The table below lists the maximum atomic spin moment and density of states near the Fermi level of 9 point defects in crystals that contain vanadium, as calculated with PBEsol in VASP.

```
crystal	crystal structure	defect	max. spin moment of an atom (μB)	DOS within 0.4 eV of the Fermi level (states/eV per atom)
VMnO4	Cmmm	Mn-on-V antisite, cell of 24 atoms	2.611	0.415
Ti3VSi4	Pmmm	16.7% Mn	1.890	0.696
VO2	rutile	close pair of S dopants, cell of 24 atoms	1.445	0.503
ScV2BrN2	P-6m2	Br interstitial, cell of 25 atoms	1.255	0.615
Hf2TiVN4	Cmmm	25% Zr	1.108	0.443
NbVIr2O8	Pmmm	Cl-doped, cell of 24 atoms	0.827	0.441
VFeN2	P-4m2	W-doped, cell of 32 atoms	0.250	0.817
ScV4N5	P4/mmm	N vacancy (4-fold site), cell of 29 atoms	0.102	0.571
Zr2VN3	P-3m1	V vacancy, cell of 23 atoms	0.002	0.443
```

The values did not reveal any clear connection between the density of states near the Fermi level and the maximum atomic spin moment. The largest maximum atomic spin moment in the table was that of the Mn-on-V antisite in VMnO4 (2.611 μB), and the smallest was that of the V vacancy in Zr2VN3 (0.002 μB). Splitting the table gave a mean maximum atomic spin moment of 0.543 μB for the 5 crystals that contain nitrogen and of 1.693 μB for the others.